**Crystals of space group P3m1: minimum direct gaps**

The following table holds calculated values. It gives the minimum direct gaps for 9 crystals of space group P3m1. The calculations used LDA in SIESTA 5.4.2. All structures had already been relaxed with PBE+D3(BJ). This is a different method from the one used for the values. The mean atomic mass is fixed by the composition. It was not calculated.

| crystal | minimum direct gap (eV) | mean atomic mass (u) |
|---|---|---|
| In4Se3S | 0.22 | 91.0 |
| ZnPbSeS | 0.31 | 95.9 |
| Ga3InSe2S2 | 0.76 | 68.3 |
| Ga4Se3S | 0.77 | 68.5 |
| ZrHf2Se2S4 | 1.11 | 81.6 |
| Mo2SeS3 | 1.39 | 61.2 |
| Al2Ga2Se3S | 1.41 | 57.8 |
| W2MoSe2S4 | 1.45 | 83.3 |
| Al4Se3S | 2.10 | 47.1 |

As a rule, a higher mean atomic mass goes with a smaller minimum direct gap in this table. W2MoSe2S4 and Ga3InSe2S2 form an exception. W2MoSe2S4 has the higher mean atomic mass of the two, with 83.3 u against 68.3 u. Its minimum direct gap, however, is larger, with 1.45 eV against 0.76 eV.

Take Al4Se3S 2.10 eV, Ga4Se3S 0.77 eV, In4Se3S 0.22 eV. These crystals differ in one element only, which moves down its group. The minimum direct gap falls every time. Among these crystals, the minimum direct gap is largest for Al4Se3S (2.10 eV). It is smallest for In4Se3S (0.22 eV).